**Calculated maximum shift of a host atom, defect formation energy and density of states near the Fermi level of point defects in crystals that contain germanium**

The following table presents calculated values of the maximum shift of a host atom, defect formation energy and density of states near the Fermi level for 9 point defects in crystals that contain germanium. The calculations were performed in the unnamed plane-wave code with PBE.

| crystal | crystal structure | defect | max. shift of a host atom (Å) | defect formation energy (eV) | DOS within 0.4 eV of the Fermi level (states/eV per atom) |
|---|---|---|---|---|---|
| Ni7IrSi6Ge2 | Pm | Si interstitial, cell of 33 atoms | 1.83 | 2.610 | 0.31 |
| GeSn | P2_1/m | Sn interstitial, cell of 25 atoms | 1.83 | 2.087 | 0.25 |
| Si4Ge3Sn | P3m1 | Ge interstitial, cell of 33 atoms | 1.80 | 1.972 | 0.15 |
| GeSn3 | P-4m2 | Ge vacancy, −1.6% biaxial strain in the (001) plane, cell of 31 atoms | 0.53 | 1.287 | 0.31 |
| Ge11C | P3m1 | Ge vacancy (site 11 of 11), cell of 35 atoms | 0.47 | 2.009 | 0.23 |
| Si2Ge5Sn | P3m1 | Ge vacancy (site 4 of 5), cell of 31 atoms | 0.36 | 2.059 | 0.21 |
| Ge7Sn | Amm2 | Ge vacancy (site 5 of 5), cell of 31 atoms | 0.32 | 2.430 | 0.21 |
| Ti2SiGe | C2/m | Ti-on-Ge antisite, cell of 32 atoms | 0.30 | 0.350 | 0.70 |
| Ni3IrSi2Ge2 | I4mm | Si-on-Ge antisite (6-fold site), cell of 32 atoms | 0.09 | -0.593 | 0.24 |

The density of states near the Fermi level ranges from 0.15 states/eV per atom for the Ge interstitial in Si4Ge3Sn to 0.70 states/eV per atom for the Ti-on-Ge antisite in Ti2SiGe. No clear connection between the density of states near the Fermi level and the defect formation energy can be discerned in these data. The 5 crystals that contain tin have a mean density of states near the Fermi level of 0.23 states/eV per atom, against 0.37 states/eV per atom for the remaining crystals. Only neutral defects are treated, with energies defined relative to the pure elements as the source and sink of atoms.